**Table of density, lattice parameter a and c/a ratio for crystals of space group P-62m**

Using the unnamed code with PBEsol, we computed density, lattice parameter a and c/a ratio for 6 crystals of space group P-62m. The values follow. The mean atomic mass is not a calculated result but follows from the formula.

| crystal | mean atomic mass (u) | density (g/cm³) | a (Å) | c/a |
|---|---|---|---|---|
| SrGeO3 | 41.65 | 4.4 | 6.905 | 0.83 |
| Ni2P | 49.45 | 7.6 | 5.805 | 0.57 |
| Co2P | 49.61 | 8.0 | 5.656 | 0.59 |
| NiMoP | 61.87 | 8.6 | 5.794 | 0.64 |
| ZrRuAs | 89.07 | 9.2 | 6.551 | 0.59 |
| Pd2Ge | 95.16 | 10.7 | 6.690 | 0.51 |

The order by mean atomic mass matches the order by density without exception. The density spans from 4.4 g/cm³ for SrGeO3 to 10.7 g/cm³ for Pd2Ge.